# Table of maximum atomic spin moment and change in volume per atom for point defects in crystals that contain tin

Here is what I got for 12 point defects in crystals that contain tin. The table lists their maximum atomic spin moment and change in volume per atom, all calculated with r2SCAN+rVV10 in the unnamed code.

```
crystal    crystal structure                      defect  max. spin moment of an atom (μB)  change in volume (%)
Sr4SnO6                 R-3c  Bi-doped, cell of 44 atoms                             0.146                   1.7
MnCo2Sn              Heusler  Bi-doped, cell of 32 atoms                             3.481                   0.9
BaZr2SnO6               Pmm2  Au-doped, cell of 40 atoms                             0.212                   0.9
NiSnF6                   R-3  In-doped, cell of 32 atoms                             1.938                  -0.3
SnO                   P4/nmm  Co-doped, cell of 32 atoms                             2.529                  -1.0
AuSn               NiAs type  Re-doped, cell of 32 atoms                             2.523                  -1.2
SnS2                   Fd-3m                    6.25% Fe                             2.108                  -1.5
SnSe2              CdI2 type  Cu-doped, cell of 27 atoms                             0.255                  -1.9
Ca2SnO4                 Pbam   V-doped, cell of 28 atoms                             0.845                  -2.2
Sn                   diamond  Co-doped, cell of 32 atoms                             1.872                  -2.2
MnSnO3                   R-3  Cr-doped, cell of 40 atoms                             4.142                  -2.4
Cd2SnO4                 Pbam  Al-doped, cell of 28 atoms                             0.183                  -2.8
```

Cr-doped MnSnO3 has the largest maximum atomic spin moment in the table at 4.142 μB, and Bi-doped Sr4SnO6 has the smallest maximum atomic spin moment at 0.146 μB. I can't see any clear relation between the maximum atomic spin moment and the change in volume per atom in this table.